Calculations with MACE-MPA-0 in MACE gave the density and mean nearest-neighbour distance of 8 crystals that contain ruthenium, which are listed in the table.

| crystal | structure | density (g/cm³) | mean nearest-neighbour distance (Å) |
|---|---|---|---|
| CoRuSiGe | P4mm | 8.2 | 2.400 |
| ScRu | CsCl type | 7.3 | 2.786 |
| Ru2SiO | P-6m2 | 8.4 | 2.315 |
| Al6Pt5Ru | C2/m | 11.9 | 2.604 |
| TiNbRu4 | F-43m | 9.7 | 2.685 |
| Co3RuSi8 | Cmmm | 5.2 | 2.330 |
| Ni2PdRuSi2Ge2 | Pm | 7.9 | 2.381 |
| AlGaCoRu | P4mm | 8.3 | 2.542 |

The density and the mean nearest-neighbour distance showed no clear relation in this table. Of the crystals in the table, 4 contain silicon. Their mean density was 7.4 g/cm³, against 9.3 g/cm³ for the others. The density was highest for Al6Pt5Ru and lowest for Co3RuSi8, with values of 11.9 g/cm³ and 5.2 g/cm³.